Crystals of space group Pmn2_1 that contain selenium: transverse speed of sound and shear modulus

This section treats 10 crystals of space group Pmn2_1 that contain selenium. The table gives their transverse speed of sound and shear modulus, each computed with MACE-MPA-0 in MACE 0.3.16.

| crystal | transverse speed of sound (km/s) | shear modulus (GPa) |
|---|---|---|
| FeSeS | 3.89 | 94.32 |
| Pb2SeS | 1.59 | 19.12 |
| Ca2SeSO6 | 2.89 | 27.26 |
| FeTeSe | 2.99 | 69.49 |
| In2SeS | 1.47 | 11.30 |
| RuTeSe | 2.92 | 68.53 |
| In2TeSe | 1.31 | 9.76 |
| TiNbSe4 | 2.72 | 42.33 |
| CuAgSb2Se4 | 1.47 | 12.36 |
| OsTeSe | 2.70 | 75.77 |

As a rule, though not without exception, the crystals with the higher shear modulus also show the higher transverse speed of sound. Compare OsTeSe with Ca2SeSO6. The shear modulus of OsTeSe is higher (75.77 GPa against 27.26 GPa), while its transverse speed of sound is lower (2.70 km/s against 2.89 km/s).